Mean nearest-neighbour distance, ionisation energy, surface energy and band gap of films with (001) faces

The table lists 7 films with (001) faces with their mean nearest-neighbour distance, ionisation energy, surface energy and band gap. All values were calculated with optB88-vdW in CP2K 2026.2.

```
crystal      crystal structure    film  mean nearest-neighbour distance (Å)  ionisation energy (eV)  surface energy (J/m²)  band gap (eV)
CsI3(001)                 Pnma  10.1 Å                                3.199                   6.123                   0.21          1.560
TlBr(001)            rock salt   6.8 Å                                3.148                   5.618                   0.18          3.080
PbSe(001)            rock salt   9.3 Å                                3.049                   4.743                   0.39          0.879
KVSe2(001)                C2/c   5.2 Å                                2.562                   4.250                   0.79          0.431
HfO2(001)               P2_1/c  10.3 Å                                2.005                   7.343                   1.94          3.724
ZrTiO4(001)           P2_12_12  11.4 Å                                1.958                   4.819                   2.58          2.461
ZnWO4(001)                P2/c   4.9 Å                                1.808                   8.151                   0.89          3.931
```

- The table shows a trend. When the band gap is larger, the ionisation energy is mostly higher too.
- CsI3(001) and TlBr(001) are a counterexample. With 3.080 eV against 1.560 eV, TlBr(001) has the larger band gap. But its ionisation energy is lower: 5.618 eV, against 6.123 eV for CsI3(001).
- The ionisation energy averages 6.771 eV over the 3 crystals that contain oxygen. Over the other crystals it averages 5.184 eV.